# Table of calculated minimum direct gap and ionisation energy for films with (0001) faces

For 12 films with (0001) faces, the minimum direct gap and ionisation energy given in the table were obtained from HSE06@PBE calculations performed with GPAW. The crystal structures used in these calculations had previously been relaxed at the PBEsol level.

| crystal | crystal structure | film | minimum direct gap (eV) | ionisation energy (eV) |
|---|---|---|---|---|
| SnO2(0001) | P3_221 | 8.3 Å | 3.4 | 8.755 |
| Lu2O3(0001) | P-3m1 | 16.9 Å | 5.9 | 7.935 |
| Mg2Pt3O8(0001) | R-3m | 14.5 Å | 3.1 | 7.984 |
| Ga3NO3(0001) | P6_3/m | 4.7 Å | 2.1 | 6.446 |
| Si3N4(0001) | P6_3/m | 4.4 Å | 2.8 | 6.737 |
| YOF(0001) | R-3m | 18.8 Å | 6.6 | 7.613 |
| CaMg2Bi2(0001) | P-3m1 | 7.6 Å | 1.3 | 4.170 |
| Al2O3(0001) | R-3c | 6.5 Å | 6.8 | 8.322 |
| In2O3(0001) | R-3c | 7.3 Å | 3.0 | 7.904 |
| Rb3Sb(0001) | P6_3/mmc | 22.3 Å | 0.9 | 2.466 |
| C(0001) | P6_3/mmc | 18.7 Å, H-capped | 2.9 | 3.621 |
| LiNbO3(0001) | R-3 | 18.9 Å | 5.9 | 7.901 |

The ionisation energy and the minimum direct gap tend to increase together, so that crystals whose ionisation energy is higher mostly show a larger minimum direct gap. Not all pairs follow the trend. For Mg2Pt3O8(0001), the ionisation energy is higher than for YOF(0001) (7.984 eV against 7.613 eV), while the minimum direct gap of Mg2Pt3O8(0001) (3.1 eV) is smaller than that of YOF(0001) (6.6 eV).